For 20 crystals with the Heusler structure that contain ruthenium, the lattice parameter a and elastic constant C12 were calculated with MACE-MPA-0 using MACE. The results are collected in the following table.

```
crystal   a (Å)  C12 (GPa)
Al2NiRu  5.8894        158
FeRu2Sn  6.2413        156
TaRuGe2  6.2912        202
TiTaRu2  6.2384        187
TiRu2Sn  6.2510        163
VRuGe2   6.1005        109
FeNi2Ru  5.8261        222
AlRu2Mo  6.1143        250
CoRu2Sn  6.1606        173
HfRu2Sn  6.4070        163
RuWGe2   6.1720        159
Ni2RuSn  6.0583        197
AlCo2Ru  5.8500        249
Al2CoRu  5.8658        128
Zn2RhRu  6.0571        121
AlRu2W   6.1074        272
Al2RhRu  6.0012        112
TiNbRu2  6.2523        176
LiRu2W   6.0430        177
TiAlRu2  6.1093        102
```

Of all crystals listed, AlRu2W shows the highest elastic constant C12 (272 GPa). At the other end of the range stands TiAlRu2, with 102 GPa. The elastic constant C12 and the lattice parameter a do not appear to be related in any systematic way for these crystals.